## Films that contain oxygen and their surface energy and minimum direct gap

We have now calculated the surface energy and minimum direct gap for 16 films that contain oxygen, using PBE in Quantum ESPRESSO 7.5, and the results are collected in the table.

| crystal | crystal structure | film | surface energy (J/m²) | minimum direct gap (eV) |
|---|---|---|---|---|
| HfSiO4(110) | F-43m | 8.8 Å | 1.53 | 0.69 |
| SrCO3(001) | Pnma | 17.0 Å | 0.56 | 3.53 |
| InCu3O2(0001) | R-3m | 9.8 Å | 0.10 | 0.15 |
| ScAlO3(100) | C2/m | 10.6 Å | 1.55 | 3.58 |
| LiTaO3(11-20) | R3c | 10.4 Å | 1.13 | 3.49 |
| MgGaInO4(11-20) | R3m | 6.8 Å | 1.06 | 1.72 |
| Na2TaNbO6(11-20) | R-3 | 8.3 Å | 1.01 | 2.51 |
| MgO(110) | rock salt | 7.5 Å | 2.17 | 1.88 |
| SnO2(001) | rutile | 6.5 Å | 1.60 | 0.74 |
| V2Tl4O7(10-10) | P-3m1 | 5.3 Å | 0.18 | 2.65 |
| Ta2O5(110) | Cmmm | 3.7 Å | 0.54 | 2.89 |
| MgCO3(110) | Pnma | 9.4 Å | 0.59 | 3.86 |
| CaTa2O6(100) | P4_2/mnm | 9.8 Å | 0.69 | 3.02 |
| TiGeO4(010) | Cmmm | 16.3 Å | 0.83 | 1.07 |
| La2ScInO6(010) | P2_1/c | 5.7 Å | 1.02 | 2.72 |
| LiPbIO(010) | C2/m | 10.1 Å | 0.17 | 2.64 |

The surface energy and the minimum direct gap don't seem to be connected in any clear way here. HfSiO4(110) and ScAlO3(100) have almost the same surface energy (1.53 J/m² and 1.55 J/m²), but their minimum direct gap differs clearly, 0.69 eV against 3.58 eV. Of the crystals in the table, MgCO3(110) has the largest minimum direct gap, at 3.86 eV, and InCu3O2(0001) the smallest, at 0.15 eV.